Calculations with PBE, performed in VASP, provide the maximum shift of a host atom, defect formation energy and density of states near the Fermi level of the 20 point defects in crystals that contain tantalum gathered in the following table.

```
crystal	crystal structure	defect	max. shift of a host atom (Å)	defect formation energy (eV)	DOS within 0.4 eV of the Fermi level (states/eV per atom)
TaN	WC type	O interstitial, cell of 37 atoms	0.16	0.407	0.044
Ta2NbN3	P-6	Nb vacancy, cell of 35 atoms	0.09	3.778	0.202
Ta3NbSi4C8	P3m1	Nb-on-Si antisite (site 2 of 4), cell of 48 atoms	0.20	0.607	0.224
TaVO4	Cmmm	Ta vacancy, cell of 23 atoms	0.32	4.357	0.236
ZrTa4C5	C2/m	Ta vacancy (site 1 of 2), cell of 29 atoms	0.11	4.271	0.251
TaC	rock salt	C interstitial, cell of 33 atoms	0.35	5.435	0.298
TaNb2N3	P-6m2	Nb vacancy, cell of 23 atoms	0.12	3.714	0.306
TaSi2	P6_422	Si vacancy, cell of 26 atoms	0.12	2.127	0.308
Ta3NbC4	R-3m	Ta vacancy (site 1 of 2), cell of 31 atoms	0.09	4.311	0.322
TaW3Si8	Pmmm	Si vacancy (next to 5 Si, 1 Ta and 4 W), cell of 23 atoms	0.14	2.652	0.323
TaNbVN3	P3m1	N vacancy (next to 3 Nb and 3 V), cell of 23 atoms	0.07	3.986	0.367
TaWAs4	Cm	As vacancy (next to 3 As, 2 Ta and 3 W), cell of 35 atoms	0.17	1.912	0.367
Ta3Al5	P4/mmm	Ta vacancy (site 3 of 3), cell of 31 atoms	0.06	0.223	0.385
HfTaAlC	P-3m1	C vacancy (next to 6 Hf), cell of 31 atoms	0.06	2.979	0.403
TaNbN	P31m	H interstitial, cell of 28 atoms	0.03	0.093	0.418
HfTiTa2Si8	Pm	Ta-on-Si antisite (site 3 of 8), cell of 24 atoms	0.24	1.434	0.441
Ta2Al5Ag	P4/mmm	Ta-on-Al antisite (next to 8 Al and 4 Ta), cell of 32 atoms	0.07	0.240	0.507
ScTaRu2Si2	Pmn2_1	Ru-on-Ta antisite, cell of 24 atoms	0.22	0.712	0.566
Ti2TaNbSi4	Pmmm	Si-on-Nb antisite, cell of 32 atoms	0.30	1.333	0.597
Ti3TaSi2Ge2	Pmmm	Ta vacancy, cell of 31 atoms	0.14	0.984	0.651
```

Knowing the defect formation energy of a crystal in this set says little about its maximum shift of a host atom. Among these crystals, the C interstitial in TaC has the largest maximum shift of a host atom, at 0.35 Å, while the H interstitial in TaNbN has the smallest, at 0.03 Å. The defects considered here are neutral, and their energies refer to atoms exchanged with the pure elements.